### How films that contain germanium compare in work function and density of states near the Fermi level

Here are 9 films that contain germanium, each with its work function and density of states near the Fermi level. The numbers come from calculations with r2SCAN, run in the unnamed plane-wave code. The geometries used here were relaxed in advance with LDA.

\begin{tabular}{lrrrr}
\hline
crystal & crystal structure & film & work function (eV) & DOS within 0.2 eV of the Fermi level (states/eV per atom) \\
\hline
CaLaGe2(001) & – & 8 Å, La at the surface & 2.500 & 0.32 \\
Pt2SiGe(010) & Pmc2\_1 & 11.9 Å & 4.667 & 0.38 \\
CaGe(001) & – & 8 Å, Ca at the surface & 3.613 & 0.42 \\
NiPdGe2(010) & Pmc2\_1 & 17.8 Å & 4.285 & 0.37 \\
CoGe(100) & C2/m & 16.9 Å & 4.527 & 0.57 \\
NiGe(100) & Pnma & 10.5 Å & 4.737 & 0.40 \\
Si3Ge3Sn2C2(11-20) & R3m & 5.6 Å & 4.801 & 0.28 \\
WSiGe(010) & Cmmm & 4.0 Å & 4.516 & 0.91 \\
SiGe2C(11-20) & R3m & 8.8 Å & 4.592 & 0.26 \\
\hline
\end{tabular}

WSiGe(010) has the highest density of states near the Fermi level in the table. The lowest belongs to SiGe2C(11-20). Knowing the work function of a crystal here says little about its density of states near the Fermi level. Take CoGe(100) and WSiGe(010). Their work function is almost equal, at 4.527 eV and 4.516 eV. Yet the density of states near the Fermi level is 0.57 states/eV per atom for one and 0.91 states/eV per atom for the other.